## Point defects in crystals that contain sulfur: calculated defect formation energy, outward shift of the neighbours and maximum shift of a host atom

The defect formation energy, outward shift of the neighbours and maximum shift of a host atom of 9 point defects in crystals that contain sulfur were obtained from PBE+D3(BJ) calculations performed with GPAW 26.7.0 and are collected in the table.

| crystal | crystal structure | defect | defect formation energy (eV) | mean outward shift of neighbours (Å) | max. shift of a host atom (Å) |
|---|---|---|---|---|---|
| TaWSe2S2 | P-6m2 | Ta-on-W antisite, cell of 24 atoms | -1.038 | 0.027 | 0.029 |
| NbW3Se3S5 | Cm | S-on-Se antisite (next to 3 W), cell of 24 atoms | -0.543 | -0.025 | 0.036 |
| ZrSnSe2S2 | Pm | Sn-on-Se antisite (next to 2 Sn and 1 Zr), cell of 24 atoms | 0.618 | 0.110 | 0.416 |
| Zn3In2S6 | P3m1 | Zn vacancy (site 3 of 3), cell of 32 atoms | 2.356 | -0.114 | 0.264 |
| BiSCl | Pnma | Cl vacancy, cell of 23 atoms | 2.836 | -0.064 | 0.096 |
| W2Se3S | P-6m2 | Se vacancy (site 1 of 3), cell of 35 atoms | 3.000 | -0.080 | 0.090 |
| ZrSeS | P-6m2 | Zr vacancy (next to 6 S), cell of 23 atoms | 6.617 | -0.441 | 0.502 |
| ZrTiS4 | P-3m1 | Zr vacancy, cell of 23 atoms | 8.936 | -0.043 | 0.046 |
| Hf3SnS8 | P-3m1 | Hf vacancy (site 2 of 2), cell of 35 atoms | 9.407 | -0.118 | 0.124 |

A larger outward shift of the neighbours is, in most cases, accompanied by a lower defect formation energy. The Zr vacancy in ZrTiS4 goes against this: its outward shift of the neighbours is larger than that of the Zn vacancy in Zn3In2S6 (-0.043 Å against -0.114 Å), yet its defect formation energy is higher (8.936 eV against 2.356 eV). The outward shift of the neighbours ranges from -0.441 Å for the Zr vacancy in ZrSeS to 0.110 Å for the Sn-on-Se antisite in ZrSnSe2S2.